# The formation energy, isotopically pure lattice thermal conductivity at 300 K and mean nearest-neighbour distance of crystals of space group P-3m1

The table covers 9 crystals of space group P-3m1. Its columns give the formation energy, isotopically pure lattice thermal conductivity at 300 K and mean nearest-neighbour distance, as calculated with PET-MAD-S 1.6 in UPET.

```
crystal   formation energy (eV/atom)  lattice thermal conductivity at 300 K, single isotopes (W/(m K))  mean nearest-neighbour distance (Å)
CaMg2Bi2                      -0.705                                                               3.9                               3.0048
YAl2N3                        -1.420                                                               8.1                               2.1414
CaZn2P2                       -0.857                                                               6.7                               2.5267
SrMg2Bi2                      -0.770                                                               4.2                               3.0520
Al2InN3                       -0.838                                                              10.9                               2.0957
BaCd2As2                      -0.818                                                               3.1                               2.8650
BaCa2Sb2                      -1.301                                                               2.8                               3.2441
CaMg2Sb2                      -0.896                                                               4.8                               2.9314
Sc2InN3                       -1.458                                                              13.8                               2.2553
```

The isotopically pure lattice thermal conductivity at 300 K ranges from 2.8 W/(m K) for BaCa2Sb2 to 13.8 W/(m K) for Sc2InN3. Most crystals with a larger mean nearest-neighbour distance show a lower isotopically pure lattice thermal conductivity at 300 K.

SrMg2Bi2 goes against this tendency when set beside BaCd2As2. Its mean nearest-neighbour distance is larger (3.0520 Å against 2.8650 Å). Its isotopically pure lattice thermal conductivity at 300 K is higher (4.2 W/(m K) against 3.1 W/(m K)). The 3 crystals that contain nitrogen have a mean isotopically pure lattice thermal conductivity at 300 K of 10.9 W/(m K). The others have a mean of 4.2 W/(m K).